Computed maximum atomic spin moments for crystals of four elements

Calculations with r2SCAN, performed in VASP 6.6.1, provide the maximum atomic spin moments of the 16 crystals of four elements shown below. For the relaxation of the structures, which was done first, PBEsol was used. Unlike the other columns, the mean atomic mass is derived from the formula rather than from the calculations. It remains open, from calculations like these, whether each crystal can be made. Some of them exist only on paper.

```
crystal      structure  mean atomic mass (u)  max. spin moment of an atom (μB)
Fe5Co6CuPt2       P4mm                  77.6                              3.00
MnIn2AgS4        I-42m                  65.1                              4.11
Cr5FeTe3Se3       P3m1                  78.0                              3.81
Al4CoNiRh2      P4/mmm                  53.9                              0.85
MnFeCo3Ni3        R-3m                  58.0                              3.34
V2SnPbH2          Pmm2                  71.6                              1.80
CaMnAsF         P4/nmm                  47.2                              3.71
Hf2TiWO8          C222                  59.7                              1.37
SrEuTi2O6        I-42m                  43.1                              6.38
GaCo2NiN        P4/mmm                  52.1                              1.00
CaTiCd4Sb4        P2/m                 102.5                              1.50
TiFe2PbO6           R3                  46.3                              3.95
Sr2CuSbO6        Fm-3m                  45.7                              0.00
FePdTe2Se2        P2/m                  95.9                              1.50
Co6Pt2SiGe3       P3m1                  82.5                              1.33
CoCu2PbSe4       I-42m                  88.6                              2.07
```

The maximum atomic spin moment and the mean atomic mass of these crystals show no evident connection. Of the crystals listed, SrEuTi2O6 has the largest maximum atomic spin moment, at 6.38 μB, and Sr2CuSbO6 has the smallest, at 0.00 μB.